In the table that follows, 12 films with (11-20) faces that contain nitrogen are listed together with their ionisation energy, electron affinity and band gap, as calculated with PBE in VASP 6.6.1. The crystal structures had been relaxed beforehand with PBEsol.

| crystal | crystal structure | film | ionisation energy (eV) | electron affinity (eV) | band gap (eV) |
|---|---|---|---|---|---|
| Ca2IN(11-20) | R-3m | 5.6 Å | 3.2 | 2.54 | 0.619 |
| Al2Ga3P4N(11-20) | R3m | 7.5 Å | 5.6 | 4.08 | 1.520 |
| ScGaN2(11-20) | R3m | 8.3 Å | 4.2 | 2.65 | 1.567 |
| CdSiN2(11-20) | R3m | 7.8 Å | 5.1 | 4.55 | 0.545 |
| Al3InN4(11-20) | P3m1 | 8.0 Å | 5.3 | 3.89 | 1.418 |
| AlBN2(11-20) | – | 8 Å, Al at the surface | 5.0 | 2.56 | 2.426 |
| ScAlN2(11-20) | P3m1 | 10.0 Å | 4.3 | 2.06 | 2.194 |
| MgGeN2(11-20) | P3m1 | 9.6 Å | 4.8 | 4.00 | 0.800 |
| ZnSiN2(11-20) | P3m1 | 7.6 Å | 5.2 | 4.06 | 1.098 |
| ScAl2InN4(11-20) | P3m1 | 8.3 Å | 4.8 | 3.31 | 1.438 |
| CaScTlN2(11-20) | R3m | 6.8 Å | 3.7 | 2.33 | 1.349 |
| BN(11-20) | wurtzite | 8.9 Å | 6.6 | 2.80 | 3.827 |

The highest ionisation energy in the table is found for BN(11-20) (6.6 eV), and the lowest ionisation energy for Ca2IN(11-20) (3.2 eV). The ionisation energy tends to be higher where the electron affinity is larger. An exception is provided by CdSiN2(11-20) and BN(11-20). The electron affinity is larger for CdSiN2(11-20), at 4.55 eV compared with 2.80 eV, yet the ionisation energy of CdSiN2(11-20) is lower, at 5.1 eV compared with 6.6 eV. A mean ionisation energy of 4.2 eV is obtained for the 4 crystals that contain scandium, as compared with 5.1 eV for the others. The comparison of Ca2IN(11-20) with AlBN2(11-20) is instructive. With an electron affinity of 2.54 eV and 2.56 eV, respectively, the two are almost alike in this respect, but their ionisation energies of 3.2 eV and 5.0 eV are clearly distinct.